The table below lists the lattice parameter a, minimum optical phonon frequency and elastic constant C11 of 8 crystals of space group P-3m1 that contain nitrogen. All values were calculated with PET-MAD-S 1.6 using UPET 0.3.1.

\begin{tabular}{lrrr}
\hline
crystal & a (Å) & min. optical phonon at Γ (cm⁻¹) & C11 (GPa) \\
\hline
TiNbN2 & 2.939 & 139.7 & 524.4 \\
HfW2MoN4 & 2.885 & 93.9 & 484.8 \\
TiMoN2 & 2.893 & 201.6 & 454.8 \\
Ti2MoN3 & 2.978 & 139.7 & 438.3 \\
Zr2MoN3 & 3.277 & 126.1 & 339.6 \\
YIn2N3 & 3.366 & 103.6 & 322.3 \\
HfW2N3 & 3.268 & -77.4 & 317.3 \\
Nb4Al2CN & 3.056 & 84.5 & 313.9 \\
\hline
\end{tabular}

The values of the minimum optical phonon frequency extend from -77.4 cm⁻¹, obtained for HfW2N3, up to 201.6 cm⁻¹, obtained for TiMoN2. The elastic constant C11 tends to be higher where the minimum optical phonon frequency is higher. The tendency does not hold for Ti2MoN3 and HfW2MoN4. Here Ti2MoN3 has the higher minimum optical phonon frequency (139.7 cm⁻¹, against 93.9 cm⁻¹ for HfW2MoN4), but its elastic constant C11, 438.3 GPa, is lower than the 484.8 GPa found for HfW2MoN4. When the 3 crystals that contain titanium are taken separately, their minimum optical phonon frequencies average 160.3 cm⁻¹. The other crystals average 66.1 cm⁻¹. By the convention adopted for the table, imaginary phonon frequencies are reported as negative numbers. A structure for which such a frequency is found is not stable in the form in which it was computed.